### Crystals that contain sodium: mean nearest-neighbour distance, formation energy, band gap and density of states near the Fermi level

For this table I ran VASP 6.6.1 with PBEsol on 9 crystals that contain sodium and took their mean nearest-neighbour distance, formation energy, band gap and density of states near the Fermi level from the output.

```
crystal    structure  mean nearest-neighbour distance (Å)  formation energy (eV/atom)  band gap (eV)  DOS within 0.2 eV of the Fermi level (states/eV per atom)
NaAlSi        P4/nmm                                2.745                       -0.09          0.000                                                       0.14
NaAuS2      I4_1/amd                                2.438                       -0.40          0.000                                                       0.27
NaAs          P4/mmm                                2.964                       -0.23          0.000                                                       0.29
NaTlO         P4/nmm                                2.322                       -0.65          0.000                                                       0.31
Na6ZnGa2        C2/m                                2.875                        0.01          0.000                                                       0.39
Na2CoGeO4      P-3m1                                2.012                       -1.09          0.000                                                       0.39
Na6ZnTl2        C2/m                                3.005                       -0.04          0.000                                                       0.41
Na2NbOsO6        R-3                                2.047                       -1.97          0.000                                                       0.41
Na2Mn2CS        P4mm                                2.318                       -0.22          0.000                                                       0.65
```

There is a loose tendency for crystals with a larger mean nearest-neighbour distance to have a higher formation energy too. An exception I noticed is NaAuS2: its mean nearest-neighbour distance of 2.438 Å is above the 2.318 Å of Na2Mn2CS, but its formation energy, -0.40 eV/atom, is lower than the -0.22 eV/atom I get for Na2Mn2CS. The spread in mean nearest-neighbour distance is set by Na6ZnTl2, at 3.005 Å, and Na2CoGeO4, at 2.012 Å. Although Na2CoGeO4 and Na2NbOsO6 are about level in mean nearest-neighbour distance, at 2.012 Å and 2.047 Å, they are well apart in formation energy, at -1.09 eV/atom and -1.97 eV/atom. The band gaps here are from PBEsol, which usually gives smaller values than measurements. These results don't show which of the crystals can be made. Some of them exist only on paper.